### Results for crystals of space group F-43m: formation energy and density

For 13 crystals of space group F-43m we compute the formation energy and density with PBEsol in VASP. The table gives the values. Unlike the other columns, the mean atomic mass results from the formula alone.

```
crystal      mean atomic mass (u)  formation energy (eV/atom)  density (g/cm³)
MgSc4CdS8                    40.9                     −1.7048             3.17
RbKCrF6                      32.3                     −2.7424             3.34
NaLiTi4O8                    25.0                     −2.9018             3.78
Na2ZnGe                      46.0                     −0.0144             4.03
BaSeO4                       46.7                     −1.5651             4.27
CsRbAgAuCl6                  73.6                     −1.0944             4.72
Mg2CdSn                      69.9                     −0.0225             5.07
KLaTiBiO6                    53.1                     −2.3080             6.43
LiCd2Ge                      76.1                     −0.0625             6.64
TiV4Mo                       57.9                     −0.0098             6.85
AlCoNiRu                     61.4                     −0.1543             8.61
FeCoNi2                      58.0                      0.0465             9.02
ZrTiIr4                     151.3                     −0.5333            15.64
```

The density spans from 3.17 g/cm³ for MgSc4CdS8 to 15.64 g/cm³ for ZrTiIr4. The density and the mean atomic mass tend to move together: where the density is higher, the mean atomic mass is usually higher too. TiV4Mo departs from this tendency. Its density is higher than that of CsRbAgAuCl6 (6.85 g/cm³ against 4.72 g/cm³), but its mean atomic mass is lower (57.9 u against 73.6 u). The crystal CsRbAgAuCl6 is less dense than TiV4Mo even though its atoms are heavier. The reason is that they take up more room, 25.9 Å³ per atom against 14.0 Å³, and density is the mean atomic mass divided by the volume per atom. FeCoNi2 and LiCd2Ge also depart from the tendency. FeCoNi2 has the higher density of the two, at 9.02 g/cm³ against 6.64 g/cm³, yet its mean atomic mass of 58.0 u is lower than the 76.1 u of LiCd2Ge. Although LiCd2Ge has the heavier atoms, its density is lower than that of FeCoNi2. Each atom in LiCd2Ge occupies 19.0 Å³, compared with 10.7 Å³ in FeCoNi2, and this larger volume outweighs the extra mass.